### The maximum zone-centre phonon frequency without LO shift, transverse speed of sound and formation energy of crystals that contain molybdenum

The table below gives the maximum zone-centre phonon frequency without LO shift, transverse speed of sound and formation energy of 9 crystals that contain molybdenum. All values come from PET-OMat-S calculations carried out in UPET.

```
crystal,structure,"max. phonon at Γ, no LO shift (cm⁻¹)",transverse speed of sound (km/s),formation energy (eV/atom)
Ta2W2Mo,Cm,213,2.244,-0.0866
TaMo3CN,Cm,644,2.718,-0.2869
Ni2Mo,P6_3/mmc,417,3.283,-0.0203
TaNbMo2,Pmmm,246,2.272,-0.0758
ZrMoH,Amm2,1515,2.738,-0.0746
CoRhMo6,Pm-3,274,2.917,0.0241
NbW2Mo,Pmmm,269,2.703,-0.0621
Co2Mo,cubic Laves,394,3.558,0.0252
Co2NiMo,Pmm2,253,3.142,0.0510
```

The transverse speed of sound spans a range from 2.244 km/s for Ta2W2Mo to 3.558 km/s for Co2Mo. Crystals with a higher formation energy mostly have a higher transverse speed of sound as well. TaNbMo2 and TaMo3CN depart from the trend. With a formation energy of −0.0758 eV/atom, TaNbMo2 exceeds TaMo3CN (−0.2869 eV/atom), yet the transverse speed of sound of TaNbMo2, 2.272 km/s, is lower than that of TaMo3CN, 2.718 km/s. If we separate the 3 crystals that contain tantalum from the rest, their mean transverse speed of sound is 2.411 km/s, against 3.057 km/s for the remainder.